# Calculated effective electron mass and band gap of crystals that contain magnesium

Below are 11 crystals that contain magnesium with their effective electron mass and band gap. The values come from calculations with PBEsol+D3(BJ), run in SIESTA 5.4.2. The mean atomic mass is fixed by the formula. It is not an output of the calculations. Not all of these crystals may be possible to make. The calculations do not show this. Some are known only on paper.

| crystal | electron mass (mₑ) | mean atomic mass (u) | band gap (eV) |
|---|---|---|---|
| Mg2ZnCdO4 (P3m1) | 0.22 | 36 | 0.90 |
| Mg3ZnO4 (Pm-3m) | 0.28 | 25 | 2.44 |
| Na4Mg2Se3S (Fmm2) | 0.25 | 41 | 2.51 |
| MgAl2SiO6 (P-3m1) | 0.46 | 20 | 1.51 |
| Mg3BeHg3S7 (R3m) | 0.14 | 65 | 0.73 |
| Mg3Zn3Te5S (P3m1) | 0.14 | 78 | 1.43 |
| Mg2Hg2Se3S (Fmm2) | 0.10 | 90 | 0.91 |
| KMgSb (P4/nmm) | 0.25 | 62 | 1.38 |
| MgSnO3 (R32) | 0.24 | 38 | 2.03 |
| Mg2ZnCdSe4 (P3m1) | 0.13 | 68 | 1.47 |
| KMgAs (P4/nmm) | 0.15 | 46 | 1.50 |

- Most pairs of crystals follow one pattern. The one with the larger effective electron mass has the lower mean atomic mass.
- This does not hold for KMgSb and Mg2ZnCdO4. KMgSb has the larger effective electron mass of the two, 0.25 mₑ against 0.22 mₑ. Its mean atomic mass of 62 u is higher than the 36 u of Mg2ZnCdO4.
- The effective electron mass is largest for MgAl2SiO6 (0.46 mₑ) and smallest for Mg2Hg2Se3S (0.10 mₑ).
- The 4 crystals that contain oxygen have a mean effective electron mass of 0.30 mₑ. The rest average 0.17 mₑ.